The table lists the elastic constant C33, mean nearest-neighbour distance and longitudinal speed of sound of 14 crystals that contain aluminium. All values were calculated with MACE-MPA-0 in MACE 0.3.16.

```
crystal      structure  C33 (GPa)  mean nearest-neighbour distance (Å)  longitudinal speed of sound (km/s)
Lu2ScAlO6       P4/mmm      359.6                                 2.03                                 6.5
ScAlIn2O6        P-6m2      257.1                                 2.02                                 6.8
NbAlCo2         P4/mmm      350.1                                 2.53                                 6.5
Al6NiAg3         P-3m1      142.1                                 2.56                                 4.7
Ba2NbAlO6       P4/mmm      193.7                                 2.16                                 6.6
CdAl2O4            R3m      279.2                                 1.92                                 6.4
Al8Sb3As3P2       P3m1      135.4                                 2.49                                 5.6
AlNiRh            P3m1      328.2                                 2.47                                 5.7
Y3AlN4            R-3m      344.4                                 2.34                                 7.2
Cr2AlWN4          P3m1      490.3                                 2.05                                 6.9
Mn3Al5Ag2       P4/mmm      125.9                                 2.66                                 5.4
Al8InPb3         P-3m1       52.4                                 2.88                                 3.0
AlInO3             R-3      320.2                                 1.95                                 7.2
TiAl2Rh         P4/mmm      189.2                                 2.74                                 6.3
```

As a rule, a higher elastic constant C33 goes with a higher longitudinal speed of sound in this table. The tendency does not hold for Lu2ScAlO6 and AlInO3. The elastic constant C33 of Lu2ScAlO6 is 359.6 GPa, that of AlInO3 is 320.2 GPa. The longitudinal speed of sound of Lu2ScAlO6 is 6.5 km/s, that of AlInO3 is 7.2 km/s, so it is lower for Lu2ScAlO6.

AlNiRh and Ba2NbAlO6 also depart from the tendency: AlNiRh has the higher elastic constant C33 (328.2 GPa against 193.7 GPa), yet its longitudinal speed of sound is lower (5.7 km/s against 6.6 km/s). 5 crystals in the table contain oxygen. Their mean longitudinal speed of sound is 6.7 km/s. The mean for the others is 5.7 km/s. Not every crystal here has been made. These calculations cannot tell which ones can be. Some are known only from calculations.